Crystals of four elements: band gaps

The table below gives the band gaps of 9 crystals of four elements, calculated with HSE06@PBE in GPAW. The structures used had previously been relaxed with PBE. The mean atomic mass requires no calculation, being determined by the formula.

```
crystal	structure	mean atomic mass (u)	band gap (eV)
CsPbI2Cl	P4/mmm	125.9	1.988
CsSnI2Cl	Pmmm	108.2	2.344
MgCd3SeS3	Pm	67.1	2.075
Sr2SnPbO6	C2/m	59.7	1.839
LaNbSn2O6	C2/m	56.5	2.567
ZnCdW2O8	P2	56.1	4.677
LuAlSi2O7	C2/m	33.6	6.432
MoSnH2O6	R-3	31.3	3.170
SiGeC2O8	P1	21.1	6.201
```

There is a general tendency for a larger band gap to be accompanied by a lower mean atomic mass. CsSnI2Cl is an exception: its band gap is larger than that of Sr2SnPbO6 (2.344 eV against 1.839 eV), yet its mean atomic mass is higher (108.2 u against 59.7 u). Averaged over the 6 crystals that contain oxygen, the band gap is 4.148 eV. For the others the mean is 2.136 eV.